**Table: density and volume per atom for crystals of three elements**

Below are calculated density and volume per atom for 14 crystals of three elements. The method throughout is PBEsol, and the code is SIESTA. We list the mean atomic mass for reference only, since it comes from the formula and not from the calculations.

\begin{tabular}{lrrr}
\hline
crystal & mean atomic mass (u) & density (g/cm³) & volume per atom (Å³) \\
\hline
TiTaRe2 (Pmmm) & 150.31 & 16.27 & 15.341 \\
CdPbTe2 (Fd-3m) & 143.70 & 7.96 & 29.977 \\
Ni3Ag3Sn2 (P-6m2) & 92.14 & 9.91 & 15.444 \\
Ru2SiGe3 (P3m1) & 74.69 & 7.42 & 16.721 \\
HfW3O8 (P2/m) & 71.50 & 10.40 & 11.414 \\
HfNbO4 (R-3m) & 55.90 & 8.91 & 10.417 \\
ZrV2C (Cmcm) & 51.28 & 6.77 & 12.574 \\
Sr3CaSi8 (R32) & 43.97 & 3.24 & 22.561 \\
Al5Ni3Cu2 (P4/mmm) & 43.81 & 5.94 & 12.253 \\
SiSnC2 (P-4m2) & 42.70 & 5.42 & 13.095 \\
RuGeO4 (Cmmm) & 39.62 & 6.49 & 10.141 \\
MgZn3O4 (Pm-3m) & 35.56 & 6.11 & 9.657 \\
MgZn3O4 (Pm) & 35.56 & 4.98 & 11.851 \\
MnNF (Cmmm) & 29.31 & 4.69 & 10.375 \\
\hline
\end{tabular}

There is a rough trend in the table: a higher mean atomic mass mostly comes with a larger volume per atom. For HfW3O8 and SiSnC2 the rule breaks down. The mean atomic mass is 71.50 u for HfW3O8 and 42.70 u for SiSnC2, while the volume per atom is 11.414 Å³ for HfW3O8 and 13.095 Å³ for SiSnC2, so the volume per atom of HfW3O8 is smaller. Split the table in two: the 5 crystals that contain oxygen average 10.696 Å³ in volume per atom, and the rest average 16.482 Å³.